Listed here are 7 crystals of space group I4/mmm that contain aluminium together with their density of states near the Fermi level and density. The values come from PBEsol calculations run in SIESTA.

| crystal | DOS within 0.2 eV of the Fermi level (states/eV per atom) | density (g/cm³) |
|---|---|---|
| Al3W | 0.71 | 7.34 |
| KZn2Al2 | 0.47 | 3.48 |
| NaZn2Al2 | 0.35 | 3.68 |
| RbZn2Al2 | 0.53 | 3.98 |
| CsZn2Al2 | 0.63 | 4.43 |
| BaAl4 | 0.27 | 3.55 |
| Al2Si | 0.41 | 2.95 |

Among these crystals, Al3W has the highest density (7.34 g/cm³) and Al2Si the lowest (2.95 g/cm³). On the whole, the density and the density of states near the Fermi level rise together: a higher density mostly goes with a higher density of states near the Fermi level. The trend does not hold for NaZn2Al2 and KZn2Al2. Although NaZn2Al2 has a higher density (3.68 g/cm³ versus 3.48 g/cm³), its density of states near the Fermi level is lower, at 0.35 states/eV per atom compared with 0.47 states/eV per atom.